**Data set: elastic constant C44 and elastic constant C11 of crystals of three elements**

This data set contains 11 crystals of three elements. For each, UPET with PET-OMat-S provides the calculated elastic constant C44 and elastic constant C11.

\begin{tabular}{lrr}
\hline
crystal & C44 (GPa) & C11 (GPa) \\
\hline
Ba2PBr (R-3m) & 14.06 & 49.56 \\
CoPO4 (P3\_121) & 21.44 & 39.24 \\
Mg3PCl3 (Pm-3m) & 34.80 & 104.20 \\
SnPbSe2 (R-3m) & 38.39 & 74.90 \\
TaNbS8 (P422) & 41.70 & 152.04 \\
LiIn2Rh (Heusler) & 58.50 & 101.51 \\
TiTaRu2 (P4/mmm) & 82.09 & 327.18 \\
Ti3NbCo8 (P-4m2) & 113.69 & 325.13 \\
NbReW2 (P4mm) & 120.76 & 464.59 \\
Ta3NbC4 (Pm-3m) & 136.11 & 643.01 \\
TaNb2B2 (P4/mbm) & 179.13 & 490.69 \\
\hline
\end{tabular}

Ta3NbC4 has the highest elastic constant C11 in the table, at 643.01 GPa, and CoPO4 has the lowest, at 39.24 GPa. Crystals with a higher elastic constant C11 mostly have a higher elastic constant C44 as well.

Ba2PBr and CoPO4 run against this tendency: Ba2PBr has the higher elastic constant C11 (49.56 GPa against 39.24 GPa), yet its elastic constant C44 is lower (14.06 GPa against 21.44 GPa). Averaged over the 5 crystals that contain niobium, the elastic constant C11 comes to 415.09 GPa. The other crystals give a mean of 116.10 GPa.